The table below lists density, formation energy and mean nearest-neighbour distance for 9 crystals that contain lead, all calculated with PBE in VASP.

```json
[
  {"crystal": "Ti2SnPb3O9 (Cm)", "density (g/cm³)": 7.418, "formation energy (eV/atom)": -2.0199, "mean nearest-neighbour distance (Å)": 2.0215},
  {"crystal": "LaNbPb2O6 (Amm2)", "density (g/cm³)": 6.599, "formation energy (eV/atom)": -2.2538, "mean nearest-neighbour distance (Å)": 2.0862},
  {"crystal": "CaTiSnPbO6 (I-4)", "density (g/cm³)": 6.651, "formation energy (eV/atom)": -2.2452, "mean nearest-neighbour distance (Å)": 2.1037},
  {"crystal": "Ti4ZnPbC2 (P-6m2)", "density (g/cm³)": 6.817, "formation energy (eV/atom)": -0.5891, "mean nearest-neighbour distance (Å)": 2.3410},
  {"crystal": "CsTlPb2F6 (R3)", "density (g/cm³)": 6.380, "formation energy (eV/atom)": -2.3249, "mean nearest-neighbour distance (Å)": 2.5079},
  {"crystal": "ZnPb4Te3S2 (Cm)", "density (g/cm³)": 6.796, "formation energy (eV/atom)": -0.3879, "mean nearest-neighbour distance (Å)": 2.8643},
  {"crystal": "MgPbTeSe (R3m)", "density (g/cm³)": 6.459, "formation energy (eV/atom)": -0.7177, "mean nearest-neighbour distance (Å)": 2.9518},
  {"crystal": "HgPb2TeSe2 (Immm)", "density (g/cm³)": 8.343, "formation energy (eV/atom)": -0.3215, "mean nearest-neighbour distance (Å)": 3.0593},
  {"crystal": "PbSb (I-4m2)", "density (g/cm³)": 8.623, "formation energy (eV/atom)": 0.0545, "mean nearest-neighbour distance (Å)": 3.2226}
]
```

Of all entries, PbSb shows the largest mean nearest-neighbour distance, 3.2226 Å, and Ti2SnPb3O9 the smallest, 2.0215 Å. Crystals with a larger mean nearest-neighbour distance mostly have a higher formation energy as well, though not in every case. An exception shows up with CsTlPb2F6, whose mean nearest-neighbour distance of 2.5079 Å is larger than that of Ti2SnPb3O9 (2.0215 Å). Its formation energy, -2.3249 eV/atom, is nonetheless lower than the -2.0199 eV/atom of Ti2SnPb3O9.

As with any calculation of this kind, it is not clear from these results whether all of these crystals can be made. Some have never been made.